Calculated transverse speed of sound, volume per atom and Young's modulus for crystals that contain platinum

The workflow computed transverse speed of sound, volume per atom and Young's modulus for 8 crystals that contain platinum. It used PBEsol as the method and SIESTA as the program. The results are collected in the following table. Unlike the other values, the mean atomic mass requires no calculation. The formula determines it.

| crystal | transverse speed of sound (km/s) | volume per atom (Å³) | mean atomic mass (u) | Young's modulus (GPa) |
|---|---|---|---|---|
| Pt4SeS3 (Pm-3m) | 1.8 | 16.1 | 119.4 | 107.85 |
| YPt3B (R-3m) | 1.7 | 15.8 | 137.0 | 110.33 |
| AuPt (P4/mmm) | 1.4 | 16.0 | 196.0 | 114.68 |
| LiCuPt (Imma) | 2.4 | 14.6 | 88.5 | 151.50 |
| NiCu6Pt (P4/mmm) | 2.4 | 11.6 | 79.4 | 175.02 |
| Ti2NiPtGe2 (P-4m2) | 2.9 | 16.0 | 82.5 | 192.89 |
| Nb6AuPt (Pm-3) | 2.7 | 17.2 | 118.7 | 228.79 |
| ScPt3 (Cu3Au type) | 2.5 | 15.4 | 157.5 | 280.64 |

In this table, a higher transverse speed of sound tends to go with a higher Young's modulus. The tendency has exceptions. Pt4SeS3 and AuPt are an example of an exception. Although the transverse speed of sound of Pt4SeS3 is higher, at 1.8 km/s against 1.4 km/s, its Young's modulus is lower, at 107.85 GPa against 114.68 GPa. Another exception is Ti2NiPtGe2 compared with ScPt3. Ti2NiPtGe2 has the higher transverse speed of sound, at 2.9 km/s against 2.5 km/s. Its Young's modulus is nonetheless lower, at 192.89 GPa against 280.64 GPa. The Young's modulus is highest for ScPt3 (280.64 GPa) and lowest for Pt4SeS3 (107.85 GPa).